Crystals that contain scandium: band gap and effective electron mass

In Quantum ESPRESSO, with LDA, the band gap and effective electron mass were calculated for 8 crystals that contain scandium, and the table reports the results. Before these calculations, all structures were relaxed with PBEsol. From the formula alone follows the mean atomic mass, which is therefore not a calculated quantity.

```
crystal	structure	band gap (eV)	mean atomic mass (u)	electron mass (mₑ)
ScGaInN3	Imm2	1.10	45.25	0.21
Sc2AlN3	C2/m	0.30	26.49	0.27
YScInN3	Imm2	1.10	48.45	0.39
ScAl2InO6	P-3m1	2.90	30.97	0.45
ScInN2	I-42d	1.89	46.95	0.47
YScInN3	P3m1	1.09	48.45	0.47
ScAl5N6	P3m1	2.93	21.99	0.97
ScAlO3	R32	4.31	23.99	1.78
```

The band gap and the effective electron mass tend to rise together: crystals with a larger band gap mostly show a larger effective electron mass. The tendency does not hold for ScGaInN3 and YScInN3 (P3m1). Of the two, ScGaInN3 has the larger band gap (1.10 eV against 1.09 eV), while its effective electron mass is smaller: 0.21 mₑ against 0.47 mₑ.

As is usual for LDA, the calculated band gaps tend to be smaller than measured ones.